Table of mean nearest-neighbour distance, electron affinity, band gap and ionisation energy for films that contain aluminium

The table below lists the mean nearest-neighbour distance, electron affinity, band gap and ionisation energy of 11 films that contain aluminium, as calculated with PBEsol in VASP.

```
crystal            crystal structure                    film  mean nearest-neighbour distance (Å)  electron affinity (eV)  band gap (eV)  ionisation energy (eV)
Al2BN3(10-10)                      –   8 Å, B at the surface                               1.6894                    3.22          3.296                     6.5
Al2GaN3(010)                    Imm2                   4.7 Å                               1.8337                    3.87          1.514                     5.4
AlGa3O6(0001)                      –  9 Å, Al at the surface                               1.8771                    3.81          3.095                     6.9
AlIn2Cu3O6(100)                 C2/m                  21.1 Å                               1.8784                    5.53          0.176                     5.7
AlAgO2(11-20)                   R-3m                   7.2 Å                               1.8888                    3.69          1.457                     5.1
AlGaAsN(11-20)                   R3m                   5.4 Å                               2.0072                    4.74          0.293                     5.0
AlGa2N3(010)                    Immm                   8.3 Å                               2.0547                    3.68          0.915                     4.6
Al2AsP(11-20)                    R3m                  11.8 Å                               2.3721                    4.51          0.992                     5.5
AlIn2SbAs2(11-20)               P3m1                   4.3 Å                               2.5407                    3.69          1.504                     5.2
Al2InSb3(100)                  I-4m2                  11.1 Å                               2.6904                    4.28          0.445                     4.7
Al2CdSnSb4(010)                   Cm                   9.0 Å                               2.6957                    4.43          0.310                     4.7
```

The mean nearest-neighbour distances roughly run against the ionisation energies, with the smaller mean nearest-neighbour distances found mostly among the crystals of higher ionisation energy. This does not hold for Al2AsP(11-20) compared with AlAgO2(11-20). With a higher ionisation energy, 5.5 eV versus 5.1 eV, Al2AsP(11-20) nonetheless has a larger mean nearest-neighbour distance, 2.3721 Å versus 1.8888 Å. The mean ionisation energy is 4.9 eV among the 3 crystals that contain antimony and 5.6 eV among those that do not.